Below are Young's modulus, mean nearest-neighbour distance and elastic constant C11 of 8 crystals that contain indium. All values come from PBEsol calculations in GPAW.

```
crystal      structure  Young's modulus (GPa)  mean nearest-neighbour distance (Å)  C11 (GPa)
Cs2NaInCl6       Fm-3m                   31.0                               2.7729         44
NaIn3       Cu3Au type                   38.4                               3.2560         53
AlIn2Sb3         I-4m2                   61.0                               2.7416         84
InCu2Au          P-3m1                   72.8                               2.6746        128
AlInSbP           P3m1                   75.3                               2.4895        103
YIn3        Cu3Au type                   80.8                               3.2197        103
InAgO2            R-3m                   88.5                               2.0910        173
In4Pt            Im-3m                   90.3                               2.7096        112
```

A higher Young's modulus generally goes with a higher elastic constant C11 in this set. The trend does not hold for YIn3 and InCu2Au. With 80.8 GPa against 72.8 GPa, the Young's modulus of YIn3 is higher, while its elastic constant C11, 103 GPa against 128 GPa, is lower. The elastic constant C11 is highest for InAgO2, at 173 GPa, and lowest for Cs2NaInCl6, at 44 GPa.